Using the unnamed code, we computed the formation energy, minimum optical phonon frequency and elastic constant C12 of 10 crystals of space group P4_2/mmc at the PBEsol level. The results are listed in the table.

| crystal | formation energy (eV/atom) | min. optical phonon at Γ (cm⁻¹) | C12 (GPa) |
|---|---|---|---|
| CuO | -0.612 | 175.6 | 88.8 |
| SrAgAs | -0.520 | -73.1 | 12.8 |
| TiPtMo2 | -0.339 | 58.9 | 157.5 |
| PtSe | -0.259 | 90.5 | 56.2 |
| TaPtMo2 | -0.218 | 38.9 | 161.5 |
| LiPbAs | -0.171 | -137.9 | 24.6 |
| LiPbP | -0.129 | -138.1 | 26.1 |
| TaW3 | 0.056 | 102.5 | 158.6 |
| LiPbN | 0.187 | -86.6 | 31.3 |
| CuPbAs | 0.282 | -83.2 | 28.1 |

With an elastic constant C12 of 161.5 GPa, TaPtMo2 stands at the upper end of the range, while SrAgAs, at 12.8 GPa, marks the lower end. In general, the minimum optical phonon frequency increases with the elastic constant C12, so that a higher elastic constant C12 mostly goes along with a higher minimum optical phonon frequency.

This trend is not without exceptions. TaPtMo2 has a higher elastic constant C12 than CuO (161.5 GPa against 88.8 GPa), yet its minimum optical phonon frequency is lower (38.9 cm⁻¹ against 175.6 cm⁻¹). The same kind of exception also holds for LiPbP and SrAgAs, where the elastic constant C12 of LiPbP (26.1 GPa) is higher than that of SrAgAs (12.8 GPa), although the minimum optical phonon frequency of LiPbP (-138.1 cm⁻¹) is lower than the -73.1 cm⁻¹ of SrAgAs. Each step down the group in the series LiPbN 31.3 GPa, LiPbP 26.1 GPa, LiPbAs 24.6 GPa is accompanied by a decrease in the elastic constant C12. Averaged over the 4 crystals that contain lead, the elastic constant C12 is 27.5 GPa, against 105.9 GPa for the others.

The phonon frequencies listed in the table follow the usual convention, in which an imaginary frequency is reported as a negative number. Any such value implies that the structure is unstable in this form.